The table lists the densities of 10 crystals of space group Pmn2_1, as calculated at the MACE-MPA-0 level with MACE. Unlike the other quantities, the mean atomic mass follows from the composition alone and was not obtained from the calculations.

```json
[
  {"crystal": "HfTaN", "mean atomic mass (u)": 124, "density (g/cm³)": 14.3},
  {"crystal": "NiPtGe2", "mean atomic mass (u)": 100, "density (g/cm³)": 10.7},
  {"crystal": "CoAgGe2", "mean atomic mass (u)": 78, "density (g/cm³)": 7.7},
  {"crystal": "NiPdGe2", "mean atomic mass (u)": 78, "density (g/cm³)": 8.5},
  {"crystal": "RuAsP", "mean atomic mass (u)": 69, "density (g/cm³)": 7.2},
  {"crystal": "CoRuSiGe", "mean atomic mass (u)": 65, "density (g/cm³)": 8.0},
  {"crystal": "TaNbO4", "mean atomic mass (u)": 56, "density (g/cm³)": 7.7},
  {"crystal": "MnRuP2", "mean atomic mass (u)": 54, "density (g/cm³)": 7.3},
  {"crystal": "NiRuSi2", "mean atomic mass (u)": 54, "density (g/cm³)": 6.9},
  {"crystal": "Mn2AsP", "mean atomic mass (u)": 54, "density (g/cm³)": 6.9}
]
```

When the crystals are divided according to whether they contain phosphorus, mean densities of 7.1 g/cm³ (for the 3 that do) and 9.1 g/cm³ (for the others) are found. A tendency is observed for the density to be higher where the mean atomic mass is higher. RuAsP goes against this: its mean atomic mass is higher than that of TaNbO4 (69 u against 56 u), yet its density is lower (7.2 g/cm³ against 7.7 g/cm³). The volume per atom of RuAsP is 15.809 Å³, against 12.163 Å³ for TaNbO4. Because density is the mean atomic mass divided by the volume per atom, this larger volume makes RuAsP the less dense crystal, even though its atoms are the heavier.